Table: density of states near the Fermi level and Fermi velocity of crystals of three elements

Calculated density of states near the Fermi level and Fermi velocity for 9 crystals of three elements are tabulated here. Method: WC, program: SIESTA.

\begin{tabular}{lrrr}
\hline
crystal & structure & DOS within 0.2 eV of the Fermi level (states/eV per atom) & mean Fermi velocity (×10⁵ m/s) \\
\hline
Cu2AgSn & Heusler & 0.211 & 12.607 \\
InAgBi & Imm2 & 0.432 & 9.205 \\
VWN2 & P3m1 & 0.854 & 1.927 \\
Si2GeC & P3m1 & 0.242 & 5.408 \\
NbWC & P3m1 & 0.361 & 6.323 \\
LuZrHf2 & Pmm2 & 0.770 & 2.897 \\
LiTiS2 & P-3m1 & 0.494 & 3.848 \\
Hf2AlC & Imm2 & 0.589 & 2.945 \\
Ta2AgAu & Pmmm & 0.760 & 4.928 \\
\hline
\end{tabular}

Of all entries, Cu2AgSn has the highest Fermi velocity at 12.607 ×10⁵ m/s, while VWN2 has the lowest at 1.927 ×10⁵ m/s. Crystals with a higher density of states near the Fermi level mostly have a lower Fermi velocity. Not every pair follows this. For InAgBi the density of states near the Fermi level is 0.432 states/eV per atom, for Si2GeC it is 0.242 states/eV per atom, yet the Fermi velocity of InAgBi, at 9.205 ×10⁵ m/s, is higher than the 5.408 ×10⁵ m/s of Si2GeC. Of the entries, 3 contain silver. Their Fermi velocity averages 8.913 ×10⁵ m/s, that of the others 3.891 ×10⁵ m/s.